The following table covers 6 crystals of space group Fm-3m. It shows their calculated band gap and lattice parameter a, obtained with revPBE+D3(BJ) in CP2K. The mean atomic mass is not a calculated result. It follows directly from the formula of each crystal. We should expect the band gaps from revPBE+D3(BJ) to be somewhat small. They are usually below the measured ones.

```
crystal     band gap (eV)  a (Å)  mean atomic mass (u)
K2InAgCl6             0.9  10.38                    51
Rb2InAgCl6            0.9  10.46                    61
Cs2InAgCl6            1.0  10.59                    70
K3Bi                  0.5   8.54                    82
Rb3Bi                 0.2   9.04                   116
Cs2LuAgI6             2.2  11.97                   131
```

The band gap and the lattice parameter a tend to move together. A crystal with a larger band gap usually has a larger lattice parameter a as well. Not every pair fits. Compare K3Bi (band gap 0.5 eV, lattice parameter an 8.54 Å) with Rb3Bi (band gap 0.2 eV, lattice parameter a 9.04 Å). The band gap is larger for K3Bi, and yet the lattice parameter a is smaller.